Values of Poisson's ratio, formation energy, volume per atom and elastic constant C11 for 8 crystals that contain gallium are given below. They were calculated with CP2K at the PBE+D3(BJ) level.

<table>
<tr><th>crystal</th><th>structure</th><th>Poisson's ratio</th><th>formation energy (eV/atom)</th><th>volume per atom (Å³)</th><th>C11 (GPa)</th></tr>
<tr><td>GaN</td><td>zinc blende</td><td>0.26</td><td>-0.5870</td><td>11.67</td><td>258</td></tr>
<tr><td>GaIn2N3</td><td>I-4m2</td><td>0.31</td><td>-0.1092</td><td>14.42</td><td>243</td></tr>
<tr><td>Ga4SbPN2</td><td>I-42m</td><td>0.33</td><td>-0.0382</td><td>17.38</td><td>140</td></tr>
<tr><td>GaP</td><td>zinc blende</td><td>0.24</td><td>-0.4513</td><td>20.31</td><td>131</td></tr>
<tr><td>SrGa3</td><td>Cu3Au type</td><td>0.20</td><td>-0.2345</td><td>22.28</td><td>72</td></tr>
<tr><td>GaAs</td><td>zinc blende</td><td>0.25</td><td>-0.3152</td><td>23.16</td><td>106</td></tr>
<tr><td>GaInSb2</td><td>R3m</td><td>0.28</td><td>-0.0654</td><td>32.35</td><td>78</td></tr>
<tr><td>Ga2In2Bi3As</td><td>R3m</td><td>0.33</td><td>0.0366</td><td>33.09</td><td>63</td></tr>
</table>

Down the group, with only one element changed, the Poisson's ratio changes direction along the way: GaN 0.26, GaP 0.24, GaAs 0.25. A higher formation energy tends to go with a higher Poisson's ratio. This is a tendency, not a strict rule. Compare SrGa3 with GaN. The formation energy is -0.2345 eV/atom for SrGa3 and -0.5870 eV/atom for GaN. The Poisson's ratio is 0.20 for SrGa3 and 0.26 for GaN, so SrGa3 has the lower Poisson's ratio despite its higher formation energy.